## Computed effective electron mass and band gap for crystals of space group Pm

Using VASP 6.6.1 at the LAK level, I obtained the effective electron mass and band gap for 9 crystals of space group Pm, as tabulated below. All structures were relaxed with PBE prior to the calculations reported here. The column of mean atomic masses reflects only the composition given by each formula, not the calculations.

\begin{tabular}{lrrr}
\hline
crystal & electron mass (mₑ) & band gap (eV) & mean atomic mass (u) \\
\hline
Cs2SnPbBr3Cl3 & 0.25 & 1.9 & 94 \\
AlIn3As3P & 0.08 & 1.1 & 78 \\
Hf2GeN4 & 0.41 & 2.1 & 69 \\
ZrHf2SnO8 & 0.49 & 3.4 & 58 \\
GeSn2N4 & 0.16 & 0.8 & 52 \\
Y2AlGa3In2N8 & 0.19 & 1.5 & 47 \\
SrPbS2O6 & 1.11 & 4.2 & 45 \\
HfSi3GeSnN8 & 0.39 & 2.7 & 40 \\
Si2GeSn2CN8 & 0.34 & 1.5 & 35 \\
\hline
\end{tabular}

Crystals with a larger band gap tend to have a larger effective electron mass as well. Compare Cs2SnPbBr3Cl3 and Si2GeSn2CN8. The band gap of Cs2SnPbBr3Cl3 is larger (1.9 eV against 1.5 eV), but its effective electron mass is smaller (0.25 mₑ against 0.34 mₑ), contrary to the tendency. In terms of effective electron mass, SrPbS2O6 (1.11 mₑ) and AlIn3As3P (0.08 mₑ) mark the two ends of the set.